## Computed mean nearest-neighbour distance and band gap for crystals of space group Pmm2

Here we report calculated mean nearest-neighbour distance and band gap for 11 crystals of space group Pmm2. All values come from SCAN calculations run in VASP.

| crystal | mean nearest-neighbour distance (Å) | band gap (eV) |
|---|---|---|
| In4BiSbP2 | 2.6619 | 0.00 |
| CdHgTeSe | 2.7046 | 0.00 |
| VWN2 | 2.1108 | 0.00 |
| MgZn3O4 | 1.9642 | 1.65 |
| ZrPbBi2O6 | 2.1405 | 1.09 |
| HfPbBi2O6 | 2.1251 | 1.06 |
| TiPbBi2O6 | 2.0707 | 1.55 |
| ZrTiTa2N4 | 2.1768 | 0.00 |
| Sr2ScTaO6 | 2.1094 | 2.12 |
| NbNi6Mo | 2.4701 | 0.00 |
| Ba2ScTaO6 | 2.1485 | 1.90 |

Going down the group in the series TiPbBi2O6 1.55 eV, ZrPbBi2O6 1.09 eV, HfPbBi2O6 1.06 eV, the band gap falls at every step. Crystals with a larger band gap mostly show a smaller mean nearest-neighbour distance, although not every pair need follow this. One departure concerns Ba2ScTaO6 and VWN2. With 1.90 eV, Ba2ScTaO6 has a larger band gap than VWN2 with 0.00 eV, but its mean nearest-neighbour distance is larger: 2.1485 Å compared with 2.1108 Å. The 6 crystals that contain oxygen have a mean band gap of 1.56 eV, compared with 0.00 eV for the rest.